The table lists mean nearest-neighbour distance and shear modulus for 10 crystals that contain silicon. All values were obtained from r2SCAN calculations in the unnamed code.

```
crystal     structure  mean nearest-neighbour distance (Å)  shear modulus (GPa)
GdSiO            R-3m                               2.3223                   67
CoSi2        fluorite                               2.3015                   78
Si3Sn3N8         Imm2                               1.8980                  119
Si2GeSn3N8         Cm                               1.9115                  121
TiSi2            Fddd                               2.5289                  123
TaSi2            Fddd                               2.5319                  130
SiGe2Sn3N8         Cm                               1.9592                  131
TiTaSi4          P2/c                               2.5331                  132
TiTaSi4          F222                               2.5324                  133
Si4GeC5          P3m1                               1.8934                  193
```

In this set, shear modulus and mean nearest-neighbour distance appear unrelated. Among all entries, TiTaSi4 (P2/c) has the largest mean nearest-neighbour distance at 2.5331 Å, while Si4GeC5 has the smallest at 1.8934 Å. Despite similar shear moduli, 131 GPa for SiGe2Sn3N8 and 133 GPa for TiTaSi4 (F222), their mean nearest-neighbour distances differ clearly: 1.9592 Å against 2.5324 Å.